The table below lists the maximum gap near the Fermi level and change in volume per atom of 6 oxygen-doped crystals that contain phosphorus. All values were calculated with PBEsol in the unnamed code.

| crystal | crystal structure | defect | max. gap near the Fermi level (eV) | change in volume (%) |
|---|---|---|---|---|
| In6SbAs2P3 | P31m | O-doped, cell of 36 atoms | 0.235 | -2.033 |
| AlGaInAsP2 | Cm | O-doped, cell of 36 atoms | 0.283 | -1.511 |
| Al3B2AsP4 | R3m | O-doped, cell of 40 atoms | 0.218 | 0.608 |
| PH4F | P6_3mc | O-doped, cell of 36 atoms | 3.437 | 0.865 |
| B3PC6N2 | P1 | O-doped, cell of 48 atoms | 0.664 | 0.983 |
| NaLiAsPN4 | I-4 | O-doped, cell of 32 atoms | 2.130 | 1.174 |

The change in volume per atom and the maximum gap near the Fermi level vary largely in the same direction: a larger change in volume per atom usually coincides with a larger maximum gap near the Fermi level. A counterexample is provided by O-doped Al3B2AsP4 and O-doped In6SbAs2P3. With a change in volume per atom of 0.608 %, O-doped Al3B2AsP4 exceeds the -2.033 % of O-doped In6SbAs2P3 in this respect, yet its maximum gap near the Fermi level is smaller: 0.218 eV, as opposed to 0.235 eV for O-doped In6SbAs2P3.